## Mean nearest-neighbour distance, bulk modulus, density and transverse speed of sound across crystals that contain aluminium

We now look at 13 crystals that contain aluminium. Their mean nearest-neighbour distance, bulk modulus, density and transverse speed of sound, as given below, come from PET-OMat-S calculations carried out in UPET 0.3.1. It is worth remembering that not all crystals considered here are known to be makeable. Calculations of this kind cannot settle that, and some exist only on paper.

\begin{tabular}{lrrrr}
\hline
crystal & mean nearest-neighbour distance (Å) & bulk modulus (GPa) & density (g/cm³) & transverse speed of sound (km/s) \\
\hline
AlGa2B3N6 (Cm) & 1.6544 & 230.7 & 4.5 & 5.3 \\
Y3Al5N8 (Cm) & 1.9685 & 142.8 & 4.0 & 3.6 \\
Al3Ga2In3PN7 (Cm) & 1.9924 & 130.5 & 5.2 & 3.5 \\
BeAl2SiAs4 (I-42m) & 2.3563 & 70.2 & 3.8 & 3.5 \\
Al4Ni3Ru (Im-3m) & 2.5285 & 171.3 & 6.4 & 3.5 \\
Al2InB3As6 (Cm) & 2.2121 & 78.0 & 4.6 & 3.2 \\
Al2FeNi5 (I4/mmm) & 2.5120 & 165.2 & 7.3 & 3.2 \\
Hf4AlN3 (P6\_3/mmc) & 2.3360 & 188.7 & 11.8 & 3.2 \\
Al2Ni (antifluorite) & 2.4578 & 106.3 & 4.1 & 3.0 \\
Al6Ni4CuPt (Pm) & 2.5093 & 154.3 & 7.1 & 2.9 \\
Al3GaIn4As4P4 (P1) & 2.4707 & 62.2 & 4.3 & 2.8 \\
MnAl5Co2AuPt (Pm) & 2.5288 & 139.3 & 8.6 & 2.5 \\
Al2NiCu2Ag3 (Amm2) & 2.6265 & 116.7 & 8.0 & 1.9 \\
\hline
\end{tabular}

Crystals with a larger mean nearest-neighbour distance mostly have a lower transverse speed of sound, although this is a tendency rather than a strict rule. Not every pair follows this. Although Al4Ni3Ru has a larger mean nearest-neighbour distance than Al2Ni (2.5285 Å against 2.4578 Å), its transverse speed of sound is higher (3.5 km/s against 3.0 km/s).